# Young's modulus, bulk modulus and transverse speed of sound calculated for crystals that contain scandium

The following table reports calculated Young's modulus, bulk modulus and transverse speed of sound for 12 crystals that contain scandium, obtained with PBEsol in SIESTA. The column for the mean atomic mass contains values derived from the chemical formulae, not from the calculations. These results do not indicate whether each crystal can be prepared, and some of the structures exist only on paper.

| crystal | structure | mean atomic mass (u) | Young's modulus (GPa) | bulk modulus (GPa) | transverse speed of sound (km/s) |
|---|---|---|---|---|---|
| ScInO3 | R3m | 41.6 | 155.07 | 162.90 | 3.285 |
| Sc3InN4 | Pm-3m | 38.2 | 349.67 | 205.68 | 5.129 |
| Sc2InN3 | P-3m1 | 41.1 | 312.21 | 199.20 | 4.653 |
| ScF3 | ReO3 type | 25.5 | 109.32 | 95.60 | 4.008 |
| Sc2AlInN4 | C2/m | 36.0 | 323.40 | 204.32 | 4.894 |
| ScAlN2 | R-3m | 25.0 | 406.11 | 232.33 | 6.293 |
| YScInN3 | I4mm | 48.5 | 270.83 | 173.93 | 4.186 |
| ScS | rock salt | 38.5 | 152.58 | 111.27 | 4.010 |
| Sc2CdO4 | spinel | 38.0 | 152.89 | 151.02 | 3.428 |
| ScSe | NiAs type | 62.0 | 128.41 | 92.52 | 3.141 |
| ScGaCu2O4 | P-3m1 | 38.2 | 136.70 | 155.65 | 3.066 |
| ScIn3N4 | Pm-3m | 55.7 | 263.91 | 173.00 | 3.780 |

The Young's modulus and the transverse speed of sound are positively correlated: where the Young's modulus is higher, the transverse speed of sound is usually higher too. Comparing ScInO3 and ScF3 shows a deviation from this behaviour, since ScInO3 combines a higher Young's modulus (155.07 GPa against 109.32 GPa) with a transverse speed of sound that is lower (3.285 km/s against 4.008 km/s). A further exception concerns ScIn3N4 and ScS: ScIn3N4 has the higher Young's modulus (263.91 GPa against 152.58 GPa), yet its transverse speed of sound of 3.780 km/s is lower than the 4.010 km/s found for ScS. The transverse speed of sound ranges from 3.066 km/s for ScGaCu2O4 to 6.293 km/s for ScAlN2. A mean transverse speed of sound of 4.822 km/s is found for the 6 crystals that contain nitrogen, and one of 3.490 km/s for all others.